We begin with a table of 11 crystals of two elements, giving the minimum optical phonon frequency, density of states near the Fermi level and maximum zone-centre phonon frequency without LO shift of each as calculated with optB88-vdW in the program CP2K 2026.2.

```
crystal	min. optical phonon at Γ (cm⁻¹)	DOS within 0.2 eV of the Fermi level (states/eV per atom)	max. phonon at Γ, no LO shift (cm⁻¹)
NbSi (Cmmm)	-90.18	0.551	382.7
ReTe2 (P6_3/mmc)	15.01	0.737	213.5
NbTe2 (R3m)	93.38	1.034	225.1
NbW (Cmmm)	161.86	0.612	226.2
WMo2 (CdI2 type)	170.80	0.591	231.1
OsO3 (ReO3 type)	186.34	0.389	758.4
RuSi2 (fluorite)	226.08	0.776	241.2
TaAs (WC type)	231.65	0.155	240.5
MoSi2 (I4/mmm)	250.64	0.081	414.1
ZrS (WC type)	299.42	0.128	315.2
TiB2 (P6/mmm)	497.73	0.145	862.5
```

The highest density of states near the Fermi level in the table belongs to NbTe2, at 1.034 states/eV per atom, and the lowest to MoSi2, at 0.081 states/eV per atom. As a general tendency, where the maximum zone-centre phonon frequency without LO shift is higher, the density of states near the Fermi level is lower. This does not hold for every pair. Although the maximum zone-centre phonon frequency without LO shift of OsO3 (758.4 cm⁻¹) is higher than that of ZrS (315.2 cm⁻¹), the density of states near the Fermi level of OsO3 is higher: 0.389 states/eV per atom against 0.128 states/eV per atom. With maximum zone-centre phonon frequencies without LO shift of 225.1 cm⁻¹ and 226.2 cm⁻¹, NbTe2 and NbW are close in maximum zone-centre phonon frequency without LO shift. Their densities of states near the Fermi level, however, are 1.034 states/eV per atom and 0.612 states/eV per atom respectively. Taking the 3 crystals that contain niobium on their own, we find a mean density of states near the Fermi level of 0.732 states/eV per atom. For the remainder the mean is 0.375 states/eV per atom.

Look first at the sign of each phonon frequency in the table. A minus sign marks an imaginary frequency, and one such frequency is enough to show that the structure is not stable in this form.